The transverse speed of sound, longitudinal speed of sound and lattice parameter a given below for 6 crystals of space group P31m that contain carbon come from calculations with MACE-MPA-0 in MACE.

| crystal | transverse speed of sound (km/s) | longitudinal speed of sound (km/s) | a (Å) |
|---|---|---|---|
| Si3Ge2PbC6 | 4.2 | 7.39 | 5.67 |
| Nb5SiC6 | 3.3 | 7.18 | 6.26 |
| Li4CS6O | 3.2 | 5.77 | 5.66 |
| Ta5SiC6 | 2.4 | 5.19 | 6.26 |
| Si5SnC6 | 5.8 | 9.64 | 5.51 |
| TiW3Si2C6 | 2.1 | 4.97 | 5.56 |

Of all the crystals listed, Si5SnC6 has the highest transverse speed of sound (5.8 km/s) and TiW3Si2C6 the lowest (2.1 km/s). Sorting the crystals by longitudinal speed of sound puts them in exactly the same order as sorting them by transverse speed of sound, without a single exception.